For 12 sheets that contain chlorine, the mean nearest-neighbour distance and energy above the bulk were calculated with PET-MAD-S 1.6+D3(BJ), using UPET, and are collected in the table below.

| crystal | form | mean nearest-neighbour distance (Å) | energy above the bulk (J/m²) |
|---|---|---|---|
| Ti2BrN2Cl | 2 layers | 2.172 | 0.29 |
| CdHgPCl | 2 layers | 2.533 | 0.29 |
| TiAsCl | 3 layers | 2.493 | 0.52 |
| LuYCl6 | 3 layers | 2.594 | 0.17 |
| ScCl3 | 3 layers | 2.489 | 0.20 |
| AlCl3 | 2 layers | 2.324 | 0.22 |
| HfTiN2Cl2 | 2 layers | 2.186 | 0.26 |
| CdCl2 | single layer | 2.641 | 0.22 |
| AgBiAsCl | 4 layers | 2.711 | 0.78 |
| TiCdCl6 | 2 layers | 2.382 | 0.21 |
| ZrHfN2Cl2 | single layer | 2.327 | 0.24 |
| MgZnCl4 | single layer | 2.471 | 0.23 |

In this table, the mean nearest-neighbour distance and the energy above the bulk show no clear relation to each other.